The table lists the density and band gap of 12 crystals that contain calcium, calculated with WC in Quantum ESPRESSO 7.5.

```
crystal,structure,density (g/cm³),band gap (eV)
CaAl2,cubic Laves,2.5,0.000
CaPt2,cubic Laves,12.9,0.000
CaGa6,Pm-3m,3.7,0.000
Ca3SnO,Pm-3m,3.9,0.000
Ca3GeO,Pm-3m,3.4,0.000
CaBe2Sb2,P-3m1,4.6,0.220
CaBe2As2,P-3m1,4.0,0.586
CaBe2P2,P-3m1,2.5,0.635
Ca3SeO2,P-3m1,3.8,1.137
CaTe,rock salt,4.5,1.375
CsCaF3,cubic perovskite,4.2,7.109
CaF2,fluorite,3.3,7.273
```

In CaBe2P2 0.635 eV, CaBe2As2 0.586 eV, CaBe2Sb2 0.220 eV, only one element changes, down its group, and the band gap drops with every step. Here the band gap shows no consistent relation to the density.